The calculations used rVV10 in the unnamed code and cover 9 crystals of three elements. For each, the table gives the bulk modulus, mean nearest-neighbour distance and Young's modulus.

\begin{tabular}{lrrrr}
\hline
crystal & structure & bulk modulus (GPa) & mean nearest-neighbour distance (Å) & Young's modulus (GPa) \\
\hline
Y2InCu & P4/mmm & 64.78 & 3.168 & 78.3 \\
ZnWO4 & C2/c & 63.66 & 1.867 & 94.9 \\
W3Te4S2 & P1 & 42.15 & 2.584 & 61.0 \\
MoTeSe & Pmn2\_1 & 40.98 & 2.647 & 56.3 \\
TiGeSe4 & P2/m & 38.38 & 2.593 & 38.6 \\
Sn4TeS7 & Fmm2 & 30.23 & 2.493 & 33.5 \\
GeSnSe2 & Pmn2\_1 & 28.49 & 2.716 & 38.3 \\
Ga2TeSe & Pm & 27.93 & 2.543 & 38.7 \\
CdCoSe2 & P-4m2 & 25.93 & 2.639 & 27.8 \\
\hline
\end{tabular}

Y2InCu shows the highest bulk modulus, 64.78 GPa. At the other end, CdCoSe2 has the lowest bulk modulus, 25.93 GPa. The Young's modulus mostly increases with the bulk modulus, so a higher bulk modulus usually means a higher Young's modulus. The tendency does not hold for Sn4TeS7 and Ga2TeSe. Although Sn4TeS7 has a higher bulk modulus, 30.23 GPa compared with 27.93 GPa, its Young's modulus of 33.5 GPa is lower than the 38.7 GPa of Ga2TeSe. Separating the 5 crystals that contain selenium from the rest gives mean bulk modulus values of 32.34 GPa and 50.20 GPa, respectively.